Elemental crystals: mean nearest-neighbour distance, density, Fermi velocity and density of states near the Fermi level

This report covers 9 elemental crystals. Their mean nearest-neighbour distance, density, Fermi velocity and density of states near the Fermi level were obtained from r2SCAN-L calculations carried out with VASP 6.6.1.

```
crystal,mean nearest-neighbour distance (Å),density (g/cm³),mean Fermi velocity (×10⁵ m/s),DOS within 0.2 eV of the Fermi level (states/eV per atom)
Rh (fcc),2.707,12.18,5.8,1.40
Mo (hcp),2.754,9.87,5.0,1.29
Li (hcp),3.032,0.58,8.0,0.48
Sn (I4_1/amd),3.059,7.01,12.2,0.48
Ag (bcc),2.852,10.03,14.0,0.28
Ir (hcp),2.737,21.85,5.0,1.29
Mo (fcc),2.832,9.92,5.2,1.30
Ti (hcp),2.874,4.61,2.7,1.05
Ir (fcc),2.740,21.95,7.5,0.97
```

There is a tendency in the table: a higher Fermi velocity mostly comes with a lower density of states near the Fermi level. Compare Rh with Ti. Although Rh has a higher Fermi velocity (5.8 ×10⁵ m/s versus 2.7 ×10⁵ m/s), its density of states near the Fermi level is higher (1.40 states/eV per atom versus 1.05 states/eV per atom).